Calculated density of states near the Fermi level, refractive index at 589 nm and band gap for crystals that contain nitrogen

Each row is one of 9 crystals that contain nitrogen. The columns give the density of states near the Fermi level, refractive index at 589 nm and band gap. These are calculated values, obtained with PBEsol in VASP.

```
crystal           DOS within 0.2 eV of the Fermi level (states/eV per atom)  refractive index at 589 nm  band gap (eV)
ZrN (rock salt)                                                         0.3                       0.185            0.0
ZrV3N4 (Pm-3m)                                                          0.8                       1.119            0.0
ZrVN2 (P4/mmm)                                                          0.7                       1.137            0.0
ZrHf2N2 (R3m)                                                           0.4                       2.665            0.0
Zr2HfTiN2 (Amm2)                                                        0.5                       3.203            0.0
Zr2TiMoN2 (Amm2)                                                        0.6                       3.329            0.0
Zr2TiTaN2 (Amm2)                                                        0.4                       3.356            0.0
Zr2TiNbN2 (Amm2)                                                        0.5                       3.357            0.0
Lu3AlN (Pm-3m)                                                          0.4                       4.507            0.0
```

In this table, the refractive index at 589 nm says little about the density of states near the Fermi level.

Not all of these crystals may be possible to make. Calculations of this kind do not show this. Some exist only on paper.